# Crystals that contain platinum: density, mean nearest-neighbour distance and formation energy

Using VASP and the PBEsol method, we computed the density, mean nearest-neighbour distance and formation energy for 17 crystals that contain platinum, and the table gathers them in one place.

\begin{tabular}{lrrr}
\hline
crystal & density (g/cm³) & mean nearest-neighbour distance (Å) & formation energy (eV/atom) \\
\hline
Ni4PtGe (P-6m2) & 11.7 & 2.395 & -0.128 \\
LaPt2GeSn (Pmm2) & 11.6 & 2.704 & -0.925 \\
CoNiPtW (Pmmm) & 16.3 & 2.562 & -0.064 \\
ZrPt3Si3Ge (Pm) & 11.0 & 2.481 & -0.611 \\
Pd2PtRuGe4 (Pm) & 10.6 & 2.462 & -0.460 \\
FeCoNi2Pt4 (Pmmm) & 16.2 & 2.620 & -0.140 \\
NiPd2Pt2Ge (Pmmm) & 13.0 & 2.475 & -0.103 \\
Al2Cd3Pt3 (Pmm2) & 12.4 & 2.764 & -0.325 \\
YPtBi (half-Heusler) & 11.1 & 2.879 & -1.055 \\
Ag5Pt (P-3m1) & 12.5 & 2.822 & -0.014 \\
Fe2Ni4PdPt (Pm) & 11.3 & 2.499 & -0.090 \\
Pt2Si (Pnma) & 16.0 & 2.362 & -0.662 \\
Pt4Se3S (Pm-3m) & 12.7 & 2.579 & -0.024 \\
Al8Cu3Pt (C222) & 5.6 & 2.532 & -0.316 \\
CuPtSeO (R3m) & 10.5 & 2.073 & -0.172 \\
TaPt2Si3 (Pmc2\_1) & 12.0 & 2.454 & -0.684 \\
La2Al3Ga3Pt4 (P6/mmm) & 10.3 & 2.694 & -0.922 \\
\hline
\end{tabular}

Knowing the density of a crystal here tells us little about its mean nearest-neighbour distance. CuPtSeO and La2Al3Ga3Pt4 are a near match in density (10.5 g/cm³ and 10.3 g/cm³) but not in mean nearest-neighbour distance, which is 2.073 Å for CuPtSeO and 2.694 Å for La2Al3Ga3Pt4.